Calculated values of ionisation energy, band gap and electron affinity are given below for 15 films with (110) faces. All were obtained with HSE06@PBE using GPAW. All crystal structures had first been relaxed with PBEsol before the values were calculated.

| crystal | crystal structure | film | ionisation energy (eV) | band gap (eV) | electron affinity (eV) |
|---|---|---|---|---|---|
| MgF2(110) | rutile | 13.1 Å | 10.8 | 8.2 | 2.5 |
| GaAs(110) | zinc blende | 12.1 Å | 5.3 | 1.5 | 3.8 |
| Li3Sb(110) | Fm-3m | 11.5 Å | 4.3 | 1.4 | 2.9 |
| SiC(110) | zinc blende | 4.6 Å, H-capped | 5.9 | 3.7 | 2.2 |
| AlSb(110) | zinc blende | 19.6 Å | 5.1 | 1.2 | 4.0 |
| Si(110) | C2/m | 10.2 Å, H-capped | 5.2 | 2.0 | 3.2 |
| ZnCdTe2(110) | I-42d | 6.7 Å | 5.7 | 2.3 | 3.4 |
| AlN(110) | zinc blende | 18.6 Å | 6.6 | 4.1 | 2.5 |
| Zn3Se2S(110) | – | 12 Å, S at the surface | 6.4 | 2.7 | 3.7 |
| InAlN2(110) | P4/mmm | 6.6 Å | 4.3 | 1.2 | 3.1 |
| BaTe(110) | – | 10 Å, Ba at the surface | 4.5 | 2.3 | 2.2 |
| MgSiAs2(110) | I-42d | 8.4 Å | 5.6 | 1.5 | 4.1 |
| HfO2(110) | I4_1/amd | 4.2 Å | 6.6 | 4.5 | 2.1 |
| CsI(110) | rock salt | 5.4 Å | 6.1 | 4.7 | 1.3 |
| BN(110) | zinc blende | 6.4 Å | 7.5 | 3.7 | 3.8 |

Where the ionisation energy is higher, the band gap is, as a rule, larger too. An exception is formed by BN(110) and CsI(110): the ionisation energy of BN(110) (7.5 eV) is higher than that of CsI(110) (6.1 eV), yet its band gap (3.7 eV) is smaller than that of CsI(110) (4.7 eV).